Crystals that contain lithium and their calculated volumes per atom

The table below lists the volumes per atom of 10 crystals that contain lithium, calculated with SevenNet-0 in SevenNet 0.13.0. Unlike the other columns, the mean atomic mass is not calculated but is determined by the formula alone.

| crystal | volume per atom (Å³) | mean atomic mass (u) |
|---|---|---|
| Li16Nb2N8O (R-3) | 9.88 | 15.74 |
| Li5TaO5 (C2/m) | 10.05 | 26.88 |
| KLiTaNbO6 (R3) | 13.02 | 41.59 |
| SrLiLaNb3O9 (P3m1) | 13.46 | 43.75 |
| LiBeAs (P4/nmm) | 14.55 | 30.29 |
| LiIn3Ni6Sb3 (P-6m2) | 16.61 | 82.22 |
| Li2Ag2SO (Immm) | 18.04 | 46.28 |
| Li2NbSe2 (Fmm2) | 21.32 | 52.95 |
| Li2AgSn2 (I4_1/amd) | 21.62 | 71.83 |
| Li2Te (antifluorite) | 22.94 | 47.16 |

In most cases, a higher mean atomic mass is accompanied by a larger volume per atom. LiIn3Ni6Sb3 departs from this tendency: its mean atomic mass is higher than that of Li2Te (82.22 u against 47.16 u), yet its volume per atom is smaller (16.61 Å³ against 22.94 Å³). The mean volume per atom is 12.89 Å³ for the 5 crystals that contain oxygen and 19.41 Å³ for those that do not. Of the crystals in the table, Li2Te has the largest volume per atom (22.94 Å³) and Li16Nb2N8O the smallest (9.88 Å³).